The minimum direct gaps below were calculated for 8 crystals that contain aluminium with PBE0, using VASP. Relaxation of the structures was done earlier with PBEsol, not with the method used here. Mean atomic masses come from the formulas, not from the calculations.

```
crystal,mean atomic mass (u),minimum direct gap (eV)
AlPO4 (I-4),20.3,8.304
YScAl2O6 (P-3m1),28.4,6.732
AlH3 (R-3c),7.5,4.604
Sc2AlN3 (P-3m1),26.5,3.758
Al2Ga3Sb4As (Imm2),82.5,1.645
SrAl2PbO6 (R32),44.5,1.572
YSc4AlN6 (P4mm),31.6,1.357
Al2In3P4N (R3m),53.6,0.830
```

In most cases, a crystal with a higher mean atomic mass has a smaller minimum direct gap. Not all crystals follow this. Al2Ga3Sb4As has a higher mean atomic mass than YSc4AlN6 (82.5 u against 31.6 u) but a larger minimum direct gap (1.645 eV against 1.357 eV).

The minimum direct gap averages 5.536 eV among the 3 crystals that contain oxygen and 2.439 eV among the rest. At 8.304 eV, the minimum direct gap of AlPO4 is the largest in the table. At 0.830 eV, that of Al2In3P4N is the smallest.